## Calculated elastic constant C11, Young's modulus, elastic constant C12 and Poisson's ratio of crystals that contain strontium

We report the elastic constant C11, Young's modulus, elastic constant C12 and Poisson's ratio of 10 crystals that contain strontium, calculated at the PBE level with VASP 6.6.1.

| crystal | C11 (GPa) | Young's modulus (GPa) | C12 (GPa) | Poisson's ratio |
|---|---|---|---|---|
| SrLi3InTe4 (P-43m) | 39.96 | 22.0 | 20 | 0.36 |
| SrLi3GaTe4 (P-43m) | 44.05 | 25.0 | 21 | 0.35 |
| SrTiN2 (P4/nmm) | 180.50 | 134.5 | 150 | 0.32 |
| SrTi2PbO6 (I4mm) | 271.80 | 106.8 | 72 | 0.26 |
| SrTi2PbO6 (P4mm) | 271.90 | 107.9 | 71 | 0.25 |
| Sr2TiSnO6 (Fm-3m) | 286.55 | 231.3 | 90 | 0.25 |
| Sr2Ta2O7 (Fd-3m) | 258.39 | 239.3 | 101 | 0.24 |
| SrTiAl2O6 (P4/mmm) | 328.57 | 290.9 | 138 | 0.24 |
| Sr4Bi2O (I4/mmm) | 78.17 | 61.8 | 19 | 0.23 |
| SrAl2 (cubic Laves) | 94.98 | 89.2 | 25 | 0.19 |

The highest Young's modulus in the table belongs to SrTiAl2O6 (290.9 GPa), and the lowest to SrLi3InTe4 (22.0 GPa). A higher Young's modulus is, for the most part, accompanied by a higher elastic constant C12. One exception is Sr2Ta2O7 relative to SrTiN2. The Young's modulus is 239.3 GPa for Sr2Ta2O7 and 134.5 GPa for SrTiN2, but the elastic constant C12 of Sr2Ta2O7, 101 GPa, is lower than the 150 GPa of SrTiN2. Among the 6 crystals that contain oxygen, the mean Young's modulus is 173.0 GPa. The remaining crystals have a mean of 67.7 GPa.